## The band gap, effective hole mass and volume per atom of crystals that contain tin

For 14 crystals that contain tin I calculated the band gap, effective hole mass and volume per atom with RPBE, running the calculations in SIESTA 5.4.2. The results are in the table that follows. Unlike the other columns, the mean atomic mass follows from the formula alone.

<table>
<tr><th>crystal</th><th>structure</th><th>band gap (eV)</th><th>hole mass (mₑ)</th><th>volume per atom (Å³)</th><th>mean atomic mass (u)</th></tr>
<tr><td>Si2GeSnO8</td><td>Pmmm</td><td>1.20</td><td>1.68</td><td>10.02</td><td>31.29</td></tr>
<tr><td>TiSi2SnO8</td><td>Pmmm</td><td>1.15</td><td>1.94</td><td>10.21</td><td>29.23</td></tr>
<tr><td>HfSi2SnO8</td><td>Immm</td><td>1.82</td><td>1.72</td><td>10.60</td><td>40.11</td></tr>
<tr><td>ZrSi2SnO8</td><td>Immm</td><td>1.77</td><td>1.74</td><td>10.68</td><td>32.84</td></tr>
<tr><td>HfSi2SnO8</td><td>Pmmm</td><td>1.32</td><td>2.17</td><td>10.86</td><td>40.11</td></tr>
<tr><td>Hf2Sn3O10</td><td>R-3m</td><td>0.68</td><td>1.61</td><td>11.66</td><td>58.21</td></tr>
<tr><td>HfTi2SnO8</td><td>Imm2</td><td>1.62</td><td>2.20</td><td>12.03</td><td>43.41</td></tr>
<tr><td>WSnO5</td><td>Pmn2_1</td><td>1.17</td><td>2.39</td><td>15.08</td><td>54.65</td></tr>
<tr><td>SiSn3C4</td><td>P-43m</td><td>1.65</td><td>0.51</td><td>15.18</td><td>54.03</td></tr>
<tr><td>Si6GeSnO16</td><td>C2</td><td>3.60</td><td>3.28</td><td>15.23</td><td>25.66</td></tr>
<tr><td>SnSiO4</td><td>C222_1</td><td>2.67</td><td>3.92</td><td>17.06</td><td>35.13</td></tr>
<tr><td>ZrSn3S8</td><td>R-3m</td><td>0.66</td><td>1.12</td><td>25.46</td><td>58.65</td></tr>
<tr><td>NaSnP</td><td>P6_3mc</td><td>0.61</td><td>0.43</td><td>27.57</td><td>57.56</td></tr>
<tr><td>ZnCd3Sn2Se5S</td><td>P3m1</td><td>0.56</td><td>1.10</td><td>32.13</td><td>88.91</td></tr>
</table>

I find the largest band gap for Si6GeSnO16, 3.60 eV, and the smallest for ZnCd3Sn2Se5S, 0.56 eV. As a tendency, the band gap falls as the mean atomic mass rises in this table. The tendency does not hold for SiSn3C4 and TiSi2SnO8. The mean atomic mass of SiSn3C4 is 54.03 u and that of TiSi2SnO8 is 29.23 u, but the band gap of SiSn3C4, 1.65 eV, is larger than the 1.15 eV of TiSi2SnO8. The mean band gap is 1.90 eV for the 8 crystals that contain silicon and 0.88 eV for all other crystals here.

RPBE usually gives volumes slightly larger than measured, and so densities slightly too low.